GPAW 26.7.0 calculations with PBE gave the net spin moment per atom and volume per atom of the 7 crystals of space group P-3m1 in the table. Compared with measurement, PBE volumes are usually a little too large and PBE densities a little too low.

| crystal | net moment per atom (μB) | volume per atom (Å³) |
|---|---|---|
| TiSn | 0.522 | 24.277 |
| Mn3ZnTe4 | 1.519 | 23.084 |
| Cr2TeSe | 1.942 | 21.105 |
| Fe5CoSe6 | 1.071 | 15.898 |
| CrFeS2 | 1.500 | 14.776 |
| Ni3Ag2Au | 0.103 | 14.297 |
| Fe2Ni | 1.971 | 11.643 |

No crystal in the table exceeds TiSn in volume per atom (24.277 Å³), and none falls below Fe2Ni (11.643 Å³). Here the net spin moment per atom gives no clear indication of the volume per atom.

If the table is split, the 3 crystals that contain iron come to a mean volume per atom of 14.106 Å³, the rest to 20.691 Å³. Close in net spin moment per atom (1.519 μB, 1.500 μB), Mn3ZnTe4 and CrFeS2 are clearly apart in volume per atom (23.084 Å³, 14.776 Å³).